**Table of bulk modulus and volume per atom for crystals of four elements**

All entries in the table come from PET-OMat-S calculations in UPET and give the bulk modulus and volume per atom of 8 crystals of four elements.

```json
[
  {"crystal": "ScAl2InN4 (Pm)", "bulk modulus (GPa)": 152.6, "volume per atom (Å³)": 12.723},
  {"crystal": "Ba2Mg4PbSb3 (P-4m2)", "bulk modulus (GPa)": 34.7, "volume per atom (Å³)": 31.014},
  {"crystal": "VZn2AsO7 (C2/m)", "bulk modulus (GPa)": 110.3, "volume per atom (Å³)": 12.521},
  {"crystal": "Al5GaSb4P2 (Cm)", "bulk modulus (GPa)": 55.8, "volume per atom (Å³)": 26.784},
  {"crystal": "Ta3Nb3Co2S12 (P321)", "bulk modulus (GPa)": 79.6, "volume per atom (Å³)": 16.992},
  {"crystal": "Zr2Si3GeN8 (R-3m)", "bulk modulus (GPa)": 228.8, "volume per atom (Å³)": 10.566},
  {"crystal": "Mn3NiPdPt (Pmm2)", "bulk modulus (GPa)": 117.2, "volume per atom (Å³)": 14.164},
  {"crystal": "LuMgIn3Tl3 (P-4m2)", "bulk modulus (GPa)": 39.3, "volume per atom (Å³)": 26.205}
]
```

Crystals with a larger volume per atom tend to have a lower bulk modulus. ScAl2InN4 runs against this trend: its volume per atom is larger than that of VZn2AsO7 (12.723 Å³ against 12.521 Å³), yet its bulk modulus is higher (152.6 GPa against 110.3 GPa).